### Elastic constant C44 and density in crystals that contain niobium

I calculated the elastic constant C44 and density of 12 crystals that contain niobium with PET-OMAD-S, using UPET, and the table lists the results.

| crystal | structure | C44 (GPa) | density (g/cm³) |
|---|---|---|---|
| Ta2NbCN2 | P3m1 | 162 | 12.6 |
| TaNbCN | P4/mmm | 107 | 11.6 |
| Ta3Nb2VN6 | P31m | 187 | 10.9 |
| NbAlRh2 | P4/mmm | 112 | 9.5 |
| NbCu | CsCl type | 54 | 8.8 |
| NbCu | NiAs type | 71 | 8.1 |
| TaNb2P3 | I4/mmm | 15 | 7.9 |
| NbGaTe2 | P-3m1 | 22 | 7.2 |
| TiNbSiC | R3m | 41 | 5.7 |
| TiNbAl4Cu2 | P-4m2 | 52 | 5.3 |
| BaNbS3 | P6_3/mmc | 6 | 4.8 |
| NbSi4C5 | P3m1 | 16 | 4.0 |

The density ranges from 4.0 g/cm³ for NbSi4C5 to 12.6 g/cm³ for Ta2NbCN2. On the whole, the density is higher where the elastic constant C44 is higher.

Compare TiNbAl4Cu2 and TaNb2P3. Although the elastic constant C44 of TiNbAl4Cu2 (52 GPa) is higher than that of TaNb2P3 (15 GPa), the density of TiNbAl4Cu2 (5.3 g/cm³) is lower than that of TaNb2P3 (7.9 g/cm³). A mean density of 11.7 g/cm³ for the 3 crystals that contain nitrogen stands against a mean of 6.8 g/cm³ for all others.